### Elastic constant C13, elastic constant C11 and formation energy of crystals that contain lithium

With MACE 0.3.16, the elastic constant C13, elastic constant C11 and formation energy were computed at the MACE-MPA-0 level for 9 crystals that contain lithium, which are collected in the following table.

```json
[
  {"crystal": "LiBiO3", "structure": "R-3", "C13 (GPa)": 13, "C11 (GPa)": 149.5, "formation energy (eV/atom)": -1.345},
  {"crystal": "Li2CS3", "structure": "P6_3/mcm", "C13 (GPa)": 15, "C11 (GPa)": 86.0, "formation energy (eV/atom)": -0.548},
  {"crystal": "LiBiO2", "structure": "R-3m", "C13 (GPa)": 28, "C11 (GPa)": 142.7, "formation energy (eV/atom)": -1.467},
  {"crystal": "KLiTa2O6", "structure": "R3", "C13 (GPa)": 33, "C11 (GPa)": 152.1, "formation energy (eV/atom)": -2.795},
  {"crystal": "LiMg2Sc3In2", "structure": "P-4m2", "C13 (GPa)": 43, "C11 (GPa)": 105.8, "formation energy (eV/atom)": -0.271},
  {"crystal": "CaLi2SiO4", "structure": "P3_121", "C13 (GPa)": 50, "C11 (GPa)": 136.5, "formation energy (eV/atom)": -2.817},
  {"crystal": "LiSbO2", "structure": "R-3m", "C13 (GPa)": 52, "C11 (GPa)": 125.2, "formation energy (eV/atom)": -1.404},
  {"crystal": "Li2TaNbO6", "structure": "P4/m", "C13 (GPa)": 57, "C11 (GPa)": 223.2, "formation energy (eV/atom)": -2.660},
  {"crystal": "LiCo6Bi4", "structure": "P-6m2", "C13 (GPa)": 66, "C11 (GPa)": 113.7, "formation energy (eV/atom)": 0.370}
]
```

For most crystals in the table, a higher elastic constant C11 is accompanied by a lower formation energy. An exception to this tendency is LiBiO3: its elastic constant C11 is higher than that of CaLi2SiO4 (149.5 GPa against 136.5 GPa), yet its formation energy is higher (-1.345 eV/atom against -2.817 eV/atom).

An additional exception is observed when LiCo6Bi4 is compared with Li2CS3. The elastic constant C11 of LiCo6Bi4 is higher (113.7 GPa against 86.0 GPa), whereas its formation energy (0.370 eV/atom) is higher than that of Li2CS3 (-0.548 eV/atom). At the upper end of the range of elastic constant C11 lies Li2TaNbO6 with 223.2 GPa. At the lower end lies Li2CS3 with 86.0 GPa. These calculations give no indication of whether every crystal listed can be made. Some of the crystals exist only on paper.